# Table of band gap and mean nearest-neighbour distance for crystals of space group Cmcm that contain selenium

For 8 crystals of space group Cmcm that contain selenium, the band gap and mean nearest-neighbour distance were calculated with PBE, using the unnamed code, and are collected in the following table.

| crystal | band gap (eV) | mean nearest-neighbour distance (Å) |
|---|---|---|
| Cu3Se2S | 0.000 | 2.33 |
| Cu2Se | 0.000 | 2.35 |
| CuSeO4 | 0.000 | 1.72 |
| CdSeO4 | 1.785 | 1.77 |
| ScBiSeO2 | 0.952 | 2.35 |
| MgSeO4 | 3.026 | 1.72 |
| Ni3Se2S | 0.000 | 2.23 |
| Zn3Se2S | 0.487 | 2.36 |

The 4 crystals that contain oxygen have a mean band gap of 1.441 eV, and the others one of 0.122 eV. When the crystals are compared by band gap and by mean nearest-neighbour distance, no clear connection between the two is found.